The table below lists the maximum atomic spin moment and gap between filled and empty levels of 15 point defects in crystals that contain oxygen. All values were calculated with HSE03 in the unnamed code. Before these calculations, the structures were relaxed with PBE.

```json
[
  {"crystal": "Mg4Zn3O7", "crystal structure": "C2/m", "defect": "N-doped, cell of 42 atoms", "max. spin moment of an atom (μB)": 0.5, "gap between filled and empty levels (eV)": 1.1},
  {"crystal": "KBa3Ru2O9", "crystal structure": "P6_3/mmc", "defect": "O interstitial, cell of 31 atoms", "max. spin moment of an atom (μB)": 1.4, "gap between filled and empty levels (eV)": 0.1},
  {"crystal": "ZnSiO3", "crystal structure": "C2/m", "defect": "Si vacancy, cell of 29 atoms", "max. spin moment of an atom (μB)": 0.7, "gap between filled and empty levels (eV)": 0.0},
  {"crystal": "MgSeO4", "crystal structure": "Cmcm", "defect": "Nb-doped, cell of 36 atoms", "max. spin moment of an atom (μB)": 0.4, "gap between filled and empty levels (eV)": 0.4},
  {"crystal": "Li4SiO4", "crystal structure": "P-1", "defect": "N-doped, cell of 36 atoms", "max. spin moment of an atom (μB)": 0.5, "gap between filled and empty levels (eV)": 2.1},
  {"crystal": "AlGaIn2O6", "crystal structure": "P-6m2", "defect": "Pb-doped, cell of 30 atoms", "max. spin moment of an atom (μB)": 0.2, "gap between filled and empty levels (eV)": 0.3},
  {"crystal": "In2SiGeO7", "crystal structure": "Cm", "defect": "Hg-doped, cell of 44 atoms", "max. spin moment of an atom (μB)": 0.2, "gap between filled and empty levels (eV)": 0.7},
  {"crystal": "NaLiTaNbO6", "crystal structure": "R3", "defect": "Nb vacancy, cell of 39 atoms", "max. spin moment of an atom (μB)": 0.7, "gap between filled and empty levels (eV)": 0.7},
  {"crystal": "HfGeO4", "crystal structure": "I4_1/a", "defect": "Nb-doped, cell of 24 atoms", "max. spin moment of an atom (μB)": 0.4, "gap between filled and empty levels (eV)": 1.6},
  {"crystal": "LaYAl2O6", "crystal structure": "Imm2", "defect": "Cd-doped, cell of 40 atoms", "max. spin moment of an atom (μB)": 0.2, "gap between filled and empty levels (eV)": 0.2},
  {"crystal": "Ba2Sr2RuMoO8", "crystal structure": "Amm2", "defect": "Ba vacancy (site 1 of 2), cell of 27 atoms", "max. spin moment of an atom (μB)": 0.6, "gap between filled and empty levels (eV)": 0.6},
  {"crystal": "YGaIn2O6", "crystal structure": "R3", "defect": "In vacancy (site 1 of 2), cell of 39 atoms", "max. spin moment of an atom (μB)": 0.6, "gap between filled and empty levels (eV)": 1.1},
  {"crystal": "CuAsH2O4", "crystal structure": "Pna2_1", "defect": "H vacancy (site 1 of 2), cell of 31 atoms", "max. spin moment of an atom (μB)": 0.5, "gap between filled and empty levels (eV)": 0.0},
  {"crystal": "TiSiO4", "crystal structure": "P2", "defect": "Ti vacancy (site 2 of 2), cell of 35 atoms", "max. spin moment of an atom (μB)": 0.8, "gap between filled and empty levels (eV)": 1.9},
  {"crystal": "BiPO5", "crystal structure": "Cc", "defect": "Ge-doped, cell of 42 atoms", "max. spin moment of an atom (μB)": 0.1, "gap between filled and empty levels (eV)": 0.9}
]
```

The maximum atomic spin moment and the gap between filled and empty levels show no clear relation in this table.